## Crystals of space group C222 that contain germanium: mean nearest-neighbour distance, lattice parameter b and formation energy

For 9 crystals of space group C222 that contain germanium, the table gives mean nearest-neighbour distance, lattice parameter b and formation energy as calculated with PBEsol in the unnamed code. The mean atomic mass needs no calculation beyond the formula.

```
crystal      mean nearest-neighbour distance (Å)  mean atomic mass (u)   b (Å)  formation energy (eV/atom)
ZrTiGe2O8                                   1.92                  34.4  9.9566                     -2.4440
TiVSi3Ge                                    2.51                  42.6  8.4677                     -0.5391
TiNbSi3Ge                                   2.56                  49.6  8.6539                     -0.6040
Zr3TiSi4Ge4                                 2.64                  60.4  8.9382                     -0.6152
TiTaSi3Ge                                   2.56                  64.3  8.6481                     -0.5581
Ti2NbVGe8                                   2.59                  68.4  8.7255                     -0.4281
TaV2Ge6                                     2.58                  79.8  8.3329                     -0.2748
Zr2TaGe6                                    2.71                  88.8  8.7508                     -0.5337
NbW2Ge6                                     2.63                  99.6  8.3844                     -0.1233
```

The formation energy is highest for NbW2Ge6 and lowest for ZrTiGe2O8, at -0.1233 eV/atom and -2.4440 eV/atom. Crystals with a higher mean atomic mass mostly have a higher formation energy as well. One exception is Zr3TiSi4Ge4. Its mean atomic mass is higher than that of TiVSi3Ge, 60.4 u against 42.6 u, but its formation energy is lower, -0.6152 eV/atom against -0.5391 eV/atom. The series TiVSi3Ge -0.5391 eV/atom, TiNbSi3Ge -0.6040 eV/atom, TiTaSi3Ge -0.5581 eV/atom replaces one element by the next in its group, yet the formation energy follows no single direction.